VASP 6.6.1 calculations at the PBE level provide the change in volume per atom and distance to the site's neighbours listed here for 9 point defects in crystals that contain lithium.

| crystal | crystal structure | defect | change in volume (%) | mean distance to neighbours (Å) |
|---|---|---|---|---|
| LiAg2Sn | Heusler | 6.25% Cd | 1.01 | 2.965 |
| K2LiAlH6 | R-3m | Cd-doped, cell of 40 atoms | 5.18 | 2.233 |
| LiPt2 | cubic Laves | 12.5% Bi | 2.02 | 3.195 |
| Li2IrReO6 | R-3 | 12.5% Zn | 1.05 | 1.921 |
| Li4SeS | R-3m | Bi-doped, cell of 24 atoms | 6.81 | 2.751 |
| LiC | Immm | Ga-doped, −1.5% biaxial strain in the (100) plane, cell of 32 atoms | 2.59 | 1.822 |
| LiTaO3 | R3c | Mn-doped, cell of 40 atoms | 1.59 | 2.225 |
| Li2ZrRh4Bi | R-3m | 25% Ag | 6.68 | 3.049 |
| Li2CdPd | Heusler | 25% In | -0.22 | 2.746 |

With 3.195 Å, LiPt2 with 12.5% Bi has the largest distance to the site's neighbours listed, while Ga-doped LiC has the smallest at 1.822 Å. There is no clear link between change in volume per atom and distance to the site's neighbours among these crystals.